### Worked example: defect formation energy and maximum shift of a host atom of antimony interstitials in crystals that contain tellurium

The table below lists the defect formation energy and maximum shift of a host atom of 8 antimony interstitials in crystals that contain tellurium. All values were calculated with PBE+D3(BJ) in VASP 6.6.1.

```
crystal      crystal structure                                                                     defect  defect formation energy (eV)  max. shift of a host atom (Å)
Sb4Te3Se3                 C2/m                                          Sb interstitial, cell of 31 atoms                         1.620                            1.2
Sb4Te5Se                  R-3m                                          Sb interstitial, cell of 31 atoms                         2.324                            0.4
Sb2Te3                    Pnma                                          Sb interstitial, cell of 41 atoms                         1.486                            0.6
BiSb3Te6                    Cm                                          Sb interstitial, cell of 31 atoms                         1.496                            0.7
Sb4Te5S                     P1                                          Sb interstitial, cell of 31 atoms                         1.480                            2.7
Sb2TeSe2                   R3m  Sb interstitial, +2% biaxial strain in the (0001) plane, cell of 36 atoms                         1.956                            1.2
ScSb3Te2Se4                R3m                                          Sb interstitial, cell of 31 atoms                         2.484                            0.4
InSbTe3                    R3m                                          Sb interstitial, cell of 36 atoms                         1.654                            0.5
```

A larger maximum shift of a host atom mostly goes with a lower defect formation energy in this table, but not in every case. The trend does not hold everywhere. Compared with the Sb interstitial in Sb2Te3, the Sb interstitial in Sb2TeSe2 has a larger maximum shift of a host atom (1.2 Å against 0.6 Å), but its defect formation energy is higher (1.956 eV against 1.486 eV). The lowest defect formation energy in this set, 1.480 eV, belongs to the Sb interstitial in Sb4Te5S, and the highest defect formation energy, 2.484 eV, belongs to the Sb interstitial in ScSb3Te2Se4. Neutral defects are assumed, and the defect energies are calculated for atoms exchanged with the pure elements.